We calculated the density and volume per atom of 12 crystals of space group Cm. The method was PET-OMat-S. The program was UPET. The results are collected in the table below.

\begin{tabular}{lrr}
\hline
crystal & density (g/cm³) & volume per atom (Å³) \\
\hline
Y2Sc3InSb6 & 5.764 & 27.8 \\
ZnCdPb3Se5 & 7.247 & 27.4 \\
Sc2GaInS6 & 3.455 & 22.4 \\
Ga5InP6 & 4.129 & 21.8 \\
RuTeS & 7.029 & 20.5 \\
Si2Ge2SnC & 4.682 & 19.6 \\
W4MoSi7Ge3 & 9.742 & 14.2 \\
Hf2CoNi3Si4 & 8.668 & 13.5 \\
WSnO5 & 6.825 & 13.3 \\
Si5SnC4 & 3.857 & 13.2 \\
Sc3AlGa2N6 & 4.215 & 12.6 \\
Zr8C3N5 & 6.941 & 12.5 \\
\hline
\end{tabular}

The density does not rise or fall in any clear way with the volume per atom. For these crystals, the two seem unrelated. To find the density in g/cm³, start with the mean atomic mass in u. Divide it by the volume per atom in Å³. Then multiply by 1.6605. The table contains 3 crystals that contain gallium. For these, the mean density comes to 3.933 g/cm³. For all others it comes to 6.751 g/cm³.